The table lists work function and surface energy for 12 films with (10-11) faces. All values were calculated at the r2SCAN level with VASP.

```
crystal       crystal structure    film  work function (eV)  surface energy (J/m²)
Ru(10-11)                   hcp   8.2 Å                4.95                    3.2
Pd4Mo(10-11)               R-3m   9.5 Å                4.68                    1.9
FeSn(10-11)              P6/mmm   5.2 Å                4.57                    1.1
HfB2(10-11)              P6/mmm   6.4 Å                4.13                    3.1
Ta6V7(10-11)               R-3m   8.5 Å                4.05                    2.9
Ti(10-11)                   hcp   6.6 Å                3.87                    2.1
ThCd2(10-11)             P6/mmm  13.3 Å                3.60                    1.0
Ti3Sn(10-11)           P6_3/mmc   6.9 Å                3.49                    2.0
Zr3O2(10-11)               R-3c  13.8 Å                2.92                    1.8
BaSr4(10-11)               R-3m  10.9 Å                2.43                    0.4
Ca2N(10-11)                R-3m   9.1 Å                2.39                    0.7
Ba2N(10-11)                R-3m  13.4 Å                2.03                    0.3
```

Among the crystals listed, surface energy is highest for Ru(10-11) and lowest for Ba2N(10-11), with 3.2 J/m² and 0.3 J/m² respectively. A higher surface energy mostly goes with a larger work function. Ta6V7(10-11) departs from the tendency relative to Pd4Mo(10-11): surface energy 2.9 J/m² against 1.9 J/m², work function 4.05 eV against 4.68 eV. Its work function is thus smaller although its surface energy is higher. Likewise, Ti(10-11) (surface energy 2.1 J/m², work function 3.87 eV) and FeSn(10-11) (surface energy 1.1 J/m², work function 4.57 eV) do not follow the tendency: Ti(10-11) has the higher surface energy, but its work function is smaller.